Crystals that contain oxygen: band gaps

The values in the table are computed ones: the band gaps of 8 crystals that contain oxygen, from optB86b-vdW runs in VASP. Before these calculations, the structures had already been relaxed with PBE. We list the mean atomic mass as well, but it is fixed by the formula and not computed in these runs.

| crystal | structure | mean atomic mass (u) | band gap (eV) |
|---|---|---|---|
| Ca2TiSnO6 | P4/mmm | 34.27 | 1.8 |
| Zn6B2C3O3 | Pmm2 | 35.57 | 0.0 |
| Sr2TiNbO6 | P4/mmm | 41.20 | 0.0 |
| LaTiTaO6 | P312 | 51.52 | 3.4 |
| CsO2 | I4/mmm | 54.97 | 0.0 |
| ScBiO3 | R3c | 60.39 | 3.1 |
| Ta2O5 | Cmmm | 63.13 | 2.2 |
| In2CO | P3m1 | 64.41 | 0.0 |

For this set of crystals there is no obvious connection between the band gap and the mean atomic mass.